## Calculated electron mean free path at 300 K, c-axis Drude plasma energy and minimum optical phonon frequency for crystals that contain nickel

What you see in the table are the electron mean free path at 300 K, c-axis Drude plasma energy and minimum optical phonon frequency of 6 crystals that contain nickel, calculated with r2SCAN using the unnamed plane-wave code.

```
crystal  structure  electron mean free path at 300 K (nm)  c-axis Drude plasma energy (eV)  min. optical phonon at Γ (cm⁻¹)
NiTe     NiAs type                                    5.4                             6.63                             93.9
NiSn     NiAs type                                   14.5                             5.44                            135.4
NiCu2       I4/mmm                                   25.9                             6.14                            162.8
NiRu        P4/mmm                                    4.7                             7.28                            183.9
Ni4Mo         I4/m                                    3.8                             3.80                            203.9
Al3Ni2       P-3m1                                   31.2                             4.48                            208.3
```

The electron mean free path at 300 K spans from 3.8 nm for Ni4Mo up to 31.2 nm for Al3Ni2. If you look for a relation between the c-axis Drude plasma energy and the electron mean free path at 300 K here, you won't find a clear one.